### Maximum zone-centre phonon frequency without LO shift and mean nearest-neighbour distance for a set of crystals with the antifluorite structure

This section reports maximum zone-centre phonon frequency without LO shift and mean nearest-neighbour distance of 18 crystals with the antifluorite structure, computed with LDA in VASP 6.6.1. The column of mean atomic mass is included for reference and is determined by composition alone.

```
crystal	max. phonon at Γ, no LO shift (cm⁻¹)	mean nearest-neighbour distance (Å)	mean atomic mass (u)
Li2O	561	1.950	10.0
Be2Si	467	2.262	15.4
Co2Si	444	2.239	48.7
Al2Ru	331	2.501	51.7
Al2Cu	293	2.460	39.2
Al2Au	270	2.584	83.6
Zn2Si	257	2.495	52.9
V2Co	250	2.349	53.6
K2O	233	2.684	31.4
Mg2Sn	221	2.887	55.8
Mg2Sb	190	2.940	56.8
K2S	182	3.118	36.8
Cd2Ge	135	2.778	99.1
K2Se	133	3.233	52.4
In2Au	127	2.802	142.2
In2Cd	126	2.913	114.0
Hg2Sn	97	2.950	173.3
Ag2S	86	2.606	82.6
```

In this table the mean nearest-neighbour distance is largest for K2Se and smallest for Li2O, with values of 3.233 Å and 1.950 Å. The maximum zone-centre phonon frequency without LO shift and the mean nearest-neighbour distance broadly move in opposite directions: a higher maximum zone-centre phonon frequency without LO shift usually comes with a smaller mean nearest-neighbour distance.

Mg2Sb and Ag2S do not follow this tendency. Mg2Sb has the higher maximum zone-centre phonon frequency without LO shift (190 cm⁻¹ against 86 cm⁻¹), but its mean nearest-neighbour distance (2.940 Å) is larger than that of Ag2S (2.606 Å). The mean nearest-neighbour distance increases steadily along the series K2O 2.684 Å, K2S 3.118 Å, K2Se 3.233 Å.